Cohesive energy and lattice parameter a calculated for crystals with the zinc-blende structure

The cohesive energy and lattice parameter a of 9 crystals with the zinc-blende structure, calculated at the r2SCAN level with VASP 6.6.1, are listed in the table.

| crystal | cohesive energy (eV/atom) | a (Å) |
|---|---|---|
| AlN | 5.800 | 4.37 |
| GaN | 4.424 | 4.51 |
| BP | 5.268 | 4.53 |
| BAs | 4.630 | 4.79 |
| GaP | 3.637 | 5.45 |
| AlP | 4.247 | 5.47 |
| InP | 3.277 | 5.90 |
| GaSb | 2.915 | 6.14 |
| AlSb | 3.330 | 6.18 |

The lattice parameters a range from 4.37 Å for AlN to 6.18 Å for AlSb. A larger lattice parameter a is generally accompanied by a lower cohesive energy, although the trend is not strict.

One counterexample is found in BP, whose lattice parameter a is larger than that of GaN (4.53 Å against 4.51 Å) while its cohesive energy is higher (5.268 eV/atom against 4.424 eV/atom). In the series BP 4.53 Å, AlP 5.47 Å, GaP 5.45 Å, InP 5.90 Å, where a single element is replaced by the next member down its group, the lattice parameter a does not change monotonically.